For 6 crystals of space group R3m that contain nitrogen we calculated the minimum direct gaps with WC, using FLEUR, and the results are collected in the following table. The geometries were not relaxed in this step, but earlier with PBEsol. Note for the mean atomic mass: it comes from the formula alone, not from the calculations.

<table>
<tr><th>crystal</th><th>mean atomic mass (u)</th><th>minimum direct gap (eV)</th></tr>
<tr><td>ScAlN2</td><td>24.99</td><td>3.120</td></tr>
<tr><td>GaAlN2</td><td>31.18</td><td>2.651</td></tr>
<tr><td>ScGaN2</td><td>35.67</td><td>2.273</td></tr>
<tr><td>YGaN2</td><td>46.66</td><td>1.389</td></tr>
<tr><td>ScInN2</td><td>46.95</td><td>1.320</td></tr>
<tr><td>Y2Sc2InN5</td><td>45.26</td><td>1.149</td></tr>
</table>

Crystals with a higher mean atomic mass mostly have a smaller minimum direct gap. Not every pair fits. YGaN2 has a mean atomic mass of 46.66 u and Y2Sc2InN5 one of 45.26 u, so the mean atomic mass of YGaN2 is higher, but the minimum direct gap of YGaN2 is larger: 1.389 eV, compared with 1.149 eV for Y2Sc2InN5. The series ScAlN2 3.120 eV, ScGaN2 2.273 eV, ScInN2 1.320 eV swaps one element for the next one down its group, and each step lowers the minimum direct gap.